Collected below are the minimum direct gap, electron affinity and ionisation energy of 15 films with (100) faces, obtained from LDA calculations carried out with CP2K. Before these calculations, all structures were relaxed with PBEsol.

\begin{tabular}{lrrrrr}
\hline
crystal & crystal structure & film & minimum direct gap (eV) & electron affinity (eV) & ionisation energy (eV) \\
\hline
SiGeO4(100) & Pmn2\_1 & 8.4 Å & 0.931 & 6.226 & 7.2 \\
GaInTeS(100) & Pmn2\_1 & 8.2 Å & 0.673 & 5.116 & 5.5 \\
Ga3InO6(100) & – & 12 Å, In at the surface & 2.045 & 5.137 & 7.2 \\
Si2GeC(100) & Pmn2\_1 & 6.8 Å & 0.767 & 4.605 & 4.9 \\
Mg2SiSnN4(100) & I-4 & 9.4 Å & 0.200 & 5.426 & 5.6 \\
KLaTi2O6(100) & I-42m & 8.2 Å & 2.271 & 4.141 & 6.4 \\
CdSO4(100) & Pmn2\_1 & 6.5 Å & 3.226 & 5.067 & 7.9 \\
TiO2(100) & P4\_2/mnm & 9.2 Å & 2.319 & 5.653 & 8.0 \\
Al4InAs2P3(100) & Imm2 & 4.0 Å & 1.845 & 3.912 & 5.7 \\
Al5As4P(100) & I-4 & 4.5 Å & 0.699 & 4.960 & 5.6 \\
Te8Se(100) & C2 & 7.4 Å & 0.877 & 4.315 & 5.1 \\
AlGa3O6(100) & – & 12 Å, Al at the surface & 2.430 & 4.655 & 7.1 \\
Si5Ge3C2(100) & Imm2 & 3.5 Å & 0.719 & 4.468 & 5.2 \\
GaIn2As3(100) & I-4m2 & 6.3 Å & 0.674 & 4.739 & 4.9 \\
ScAlO3(100) & C2/m & 18.5 Å & 4.266 & 2.727 & 6.8 \\
\hline
\end{tabular}

- The table shows a general tendency for the ionisation energy to rise with the minimum direct gap, even if individual crystals depart from it.
- A comparison of Si2GeC(100) with Mg2SiSnN4(100) runs the other way. With 0.767 eV against 0.200 eV, the minimum direct gap of Si2GeC(100) is larger, while its ionisation energy, 4.9 eV against 5.6 eV, is lower.
- Taken together, the 7 crystals that contain oxygen reach a mean minimum direct gap of 2.498 eV. For the remaining crystals the mean is 0.807 eV.